### Point defects in crystals that contain bismuth and their maximum shift of a host atom, gap between filled and empty levels and defect formation energy

The table lists the maximum shift of a host atom, gap between filled and empty levels and defect formation energy of 15 point defects in crystals that contain bismuth. All values were calculated with PBE in VASP.

```json
[
  {"crystal": "Rb2Mg2BiSb", "crystal structure": "P4mm", "defect": "Sb-on-Bi antisite, cell of 24 atoms", "max. shift of a host atom (Å)": 0.03, "gap between filled and empty levels (eV)": 0.74, "defect formation energy (eV)": -0.313},
  {"crystal": "BiSb7", "crystal structure": "R3m", "defect": "Bi-on-Sb antisite (site 3 of 3), cell of 32 atoms", "max. shift of a host atom (Å)": 0.07, "gap between filled and empty levels (eV)": 0.00, "defect formation energy (eV)": -0.025},
  {"crystal": "Bi3SbTe6", "crystal structure": "–", "defect": "Sb-on-Bi antisite (site 1 of 3), sheet, cell of 20 atoms", "max. shift of a host atom (Å)": 0.08, "gap between filled and empty levels (eV)": 0.75, "defect formation energy (eV)": 0.292},
  {"crystal": "BiSbTe3", "crystal structure": "–", "defect": "Te-on-Bi antisite, sheet, cell of 35 atoms", "max. shift of a host atom (Å)": 0.13, "gap between filled and empty levels (eV)": 0.00, "defect formation energy (eV)": 1.326},
  {"crystal": "AgBiTeSe", "crystal structure": "R3m", "defect": "Bi-on-Ag antisite, cell of 28 atoms", "max. shift of a host atom (Å)": 0.13, "gap between filled and empty levels (eV)": 0.00, "defect formation energy (eV)": 0.739},
  {"crystal": "TlBiF4", "crystal structure": "P2_1", "defect": "Tl-on-Bi antisite, cell of 24 atoms", "max. shift of a host atom (Å)": 0.16, "gap between filled and empty levels (eV)": 2.16, "defect formation energy (eV)": 2.462},
  {"crystal": "GaIn2BiO6", "crystal structure": "R3", "defect": "Bi-on-In antisite (site 1 of 2), cell of 30 atoms", "max. shift of a host atom (Å)": 0.17, "gap between filled and empty levels (eV)": 1.83, "defect formation energy (eV)": 1.162},
  {"crystal": "TlBiSe2", "crystal structure": "R-3m", "defect": "Bi-on-Tl antisite, cell of 28 atoms", "max. shift of a host atom (Å)": 0.20, "gap between filled and empty levels (eV)": 0.00, "defect formation energy (eV)": 1.373},
  {"crystal": "LiBiF6", "crystal structure": "R-3", "defect": "Li interstitial, cell of 33 atoms", "max. shift of a host atom (Å)": 0.25, "gap between filled and empty levels (eV)": 0.15, "defect formation energy (eV)": -4.294},
  {"crystal": "BiSb3Te3Se3", "crystal structure": "–", "defect": "Se vacancy (next to 2 Bi and 4 Sb), sheet, cell of 19 atoms", "max. shift of a host atom (Å)": 0.27, "gap between filled and empty levels (eV)": 0.32, "defect formation energy (eV)": 1.817},
  {"crystal": "Sc2FeBiO6", "crystal structure": "R3", "defect": "Fe vacancy, cell of 39 atoms", "max. shift of a host atom (Å)": 0.36, "gap between filled and empty levels (eV)": 0.00, "defect formation energy (eV)": 4.090},
  {"crystal": "VBi2AsO8", "crystal structure": "I-4", "defect": "H interstitial, cell of 25 atoms", "max. shift of a host atom (Å)": 0.49, "gap between filled and empty levels (eV)": 0.30, "defect formation energy (eV)": 0.558},
  {"crystal": "BiSbTe2Se", "crystal structure": "–", "defect": "Bi vacancy, sheet, cell of 34 atoms", "max. shift of a host atom (Å)": 0.58, "gap between filled and empty levels (eV)": 0.00, "defect formation energy (eV)": 2.717},
  {"crystal": "LaGa2BiO6", "crystal structure": "R3", "defect": "Bi-on-Ga antisite (site 1 of 2), cell of 30 atoms", "max. shift of a host atom (Å)": 1.00, "gap between filled and empty levels (eV)": 2.20, "defect formation energy (eV)": 3.504},
  {"crystal": "Ca6BiPCl6", "crystal structure": "P4/mmm", "defect": "Cu interstitial, cell of 29 atoms", "max. shift of a host atom (Å)": 2.37, "gap between filled and empty levels (eV)": 0.00, "defect formation energy (eV)": 2.244}
]
```

Compare the gap between filled and empty levels with the maximum shift of a host atom. No clear pattern connects the two in this table. Two conventions apply. The defects are neutral. Their energies refer to exchange of atoms with the pure elements.